**Calculated change in volume per atom and distance to the site's neighbours for point defects in crystals that contain cobalt**

For this exercise we calculated the change in volume per atom and distance to the site's neighbours of 11 point defects in crystals that contain cobalt with SevenNet-l3i5, using SevenNet 0.13.0, and collected the results in the table.

| crystal | crystal structure | defect | change in volume (%) | mean distance to neighbours (Å) |
|---|---|---|---|---|
| MnAlCo2 | Heusler | 25% Ni | 0.90 | 2.5061 |
| ZrInFeCo | F-43m | 25% Ta | -0.89 | 2.5785 |
| Zr6Co4Si5Ge | Cm | 8.33% V | -1.54 | 3.0180 |
| CoNiO2 | R-3m | Cl-doped, cell of 28 atoms | 4.26 | 2.4009 |
| Co7Ir3 | P3m1 | 4.76% Ni | 0.21 | 2.6023 |
| MnCo4Ni3 | P-4m2 | 16.7% Cu | 0.34 | 2.5129 |
| CoNiF4 | Cmmm | Cr-doped, cell of 24 atoms | -0.44 | 1.9827 |
| AlCo2O4 | Imma | Cu-doped, cell of 28 atoms | -0.69 | 1.9491 |
| CoSi | P2_13 | Mn-doped, cell of 32 atoms | 0.27 | 2.5400 |
| Co2Ni2SiGe | Pm | 12.5% Au | 3.60 | 2.6998 |
| CoNiSi4 | Pmmn | Ru-doped, cell of 24 atoms | 2.38 | 2.4265 |

Sorting the crystals by change in volume per atom does not bring any order into the distance to the site's neighbours. Among the crystals that contain nickel, 5 in number, the change in volume per atom averages 2.03 %. The other crystals average -0.29 %.